**Comparison of minimum direct gap and electron affinity across films with (11-20) faces that contain oxygen**

Listed below are 14 films with (11-20) faces that contain oxygen with their minimum direct gap and electron affinity. All values were computed with HSE06@PBE using GPAW. The geometries come from an earlier relaxation with PBE.

\begin{tabular}{lrrrr}
\hline
crystal & crystal structure & film & minimum direct gap (eV) & electron affinity (eV) \\
\hline
LaYO3(11-20) & P3m1 & 5.7 Å & 4.007 & 1.2 \\
Cs2O(11-20) & R-3m & 4.3 Å & 1.957 & 1.2 \\
Y2O3(11-20) & P-3m1 & 9.2 Å & 4.147 & 1.3 \\
Ba2SO(11-20) & P3m1 & 4.6 Å & 3.053 & 1.5 \\
RbLuSO(11-20) & R3m & 7.4 Å & 3.443 & 1.6 \\
LiO(11-20) & P6\_3/mmc & 7.9 Å & 4.040 & 1.9 \\
NaLaSeO(11-20) & R3m & 10.0 Å & 2.645 & 2.2 \\
AlBiO3(11-20) & R3c & 5.4 Å & 3.708 & 2.4 \\
Mg3ZnO4(11-20) & P3m1 & 6.6 Å & 4.043 & 2.9 \\
SnPbO2(11-20) & R3m & 5.7 Å & 1.899 & 3.1 \\
Al2O3(11-20) & R-3c & 4.8 Å & 4.657 & 3.4 \\
MgZnO2(11-20) & P3m1 & 8.2 Å & 3.791 & 3.4 \\
MgZn3O4(11-20) & P3m1 & 4.9 Å & 3.577 & 3.8 \\
HgAs2O6(11-20) & P-31m & 9.9 Å & 3.160 & 5.1 \\
\hline
\end{tabular}

The minimum direct gap and the electron affinity show no evident connection here.